This table covers 6 crystals that contain boron. Listed are density of states near the Fermi level and Fermi velocity, calculated at the HSE06 level with the unnamed plane-wave code. Crystal structures were relaxed beforehand with r2SCAN. The mean atomic mass column is derived from the formula and was not calculated.

| crystal | structure | mean atomic mass (u) | DOS within 0.2 eV of the Fermi level (states/eV per atom) | mean Fermi velocity (×10⁵ m/s) |
|---|---|---|---|---|
| VB2 | P6/mmm | 24 | 0.306 | 6.129 |
| MgB2 | P6/mmm | 15 | 0.197 | 9.298 |
| BP | NiAs type | 21 | 0.223 | 12.155 |
| BAs | NiAs type | 43 | 0.268 | 12.734 |
| BP | rock salt | 21 | 0.326 | 12.740 |
| BAs | rock salt | 43 | 0.339 | 13.940 |

Of all entries, BAs (rock salt) shows the highest Fermi velocity and VB2 the lowest: 13.940 ×10⁵ m/s against 6.129 ×10⁵ m/s. The table shows a tendency for density of states near the Fermi level to be higher where Fermi velocity is higher. BP (NiAs type) and VB2 run against this tendency. BP (NiAs type) has the higher Fermi velocity, 12.155 ×10⁵ m/s against 6.129 ×10⁵ m/s, yet its density of states near the Fermi level is lower: 0.223 states/eV per atom against 0.306 states/eV per atom. For BAs (NiAs type) and BP (rock salt), Fermi velocity is nearly equal at 12.734 ×10⁵ m/s and 12.740 ×10⁵ m/s, while density of states near the Fermi level differs clearly, 0.268 states/eV per atom against 0.326 states/eV per atom.